Calculated values of distance to the site's neighbours, density of states near the Fermi level, substitution energy and change in volume per atom for phosphorus-doped crystals

Listed below are the distance to the site's neighbours, density of states near the Fermi level, substitution energy and change in volume per atom of 11 phosphorus-doped crystals, each computed at the LDA level with CP2K 2026.2.

| crystal | crystal structure | defect | mean distance to neighbours (Å) | DOS within 0.4 eV of the Fermi level (states/eV per atom) | substitution energy (eV) | change in volume (%) |
|---|---|---|---|---|---|---|
| Si3Ge2Sn2C3 | P3m1 | P-doped, cell of 30 atoms | 2.21 | 0.104 | -0.2 | 3.81 |
| SiSn | P3m1 | P-doped, cell of 24 atoms | 2.56 | 0.174 | -0.1 | -2.49 |
| Si2Ge5Sn | P3m1 | P-doped, cell of 32 atoms | 2.40 | 0.133 | 0.3 | -0.27 |
| TiMoS4 | P-6m2 | P-doped, cell of 24 atoms | 2.41 | 0.358 | 1.8 | -0.69 |
| GeSn | Imm2 | P-doped, cell of 30 atoms | 2.52 | 0.137 | 0.3 | -0.18 |
| Si3GeC2 | I-4m2 | P-doped, cell of 30 atoms | 2.22 | 0.138 | -0.8 | -0.29 |
| TeS3 | Im-3m | P-doped, cell of 32 atoms | 2.47 | 0.524 | -0.5 | -2.38 |
| Si3Ge2SnC2 | Pmm2 | P-doped, +3% biaxial strain in the (001) plane, cell of 32 atoms | 2.36 | 0.209 | -0.2 | -0.28 |
| Bi3Se4 | R-3m | P-doped, cell of 28 atoms | 2.93 | 0.364 | 0.5 | -0.91 |
| Ge | diamond | P-doped, cell of 32 atoms | 2.40 | 0.197 | 0.6 | -0.12 |
| TiMoSe2S2 | P3m1 | P-doped, cell of 24 atoms | 2.38 | 0.301 | 2.3 | -0.30 |

The density of states near the Fermi level was highest for P-doped TeS3 (0.524 states/eV per atom) and lowest for P-doped Si3Ge2Sn2C3 (0.104 states/eV per atom). Crystals with a higher density of states near the Fermi level generally had a smaller change in volume per atom, although the trend was not strict. Compared with P-doped SiSn, P-doped TiMoS4 had a higher density of states near the Fermi level (0.358 states/eV per atom against 0.174 states/eV per atom) but a larger change in volume per atom (-0.69 % against -2.49 %), contrary to the trend. Another exception concerned P-doped Ge and P-doped Si2Ge5Sn. The density of states near the Fermi level of P-doped Ge, 0.197 states/eV per atom, was higher than the 0.133 states/eV per atom of P-doped Si2Ge5Sn, whereas its change in volume per atom, -0.12 %, was larger than the -0.27 % found for P-doped Si2Ge5Sn. For the 3 crystals that contain sulfur, the density of states near the Fermi level averaged 0.394 states/eV per atom. The other crystals averaged 0.182 states/eV per atom. Only neutral defects were considered, with energies referenced to exchange of atoms with the pure elements.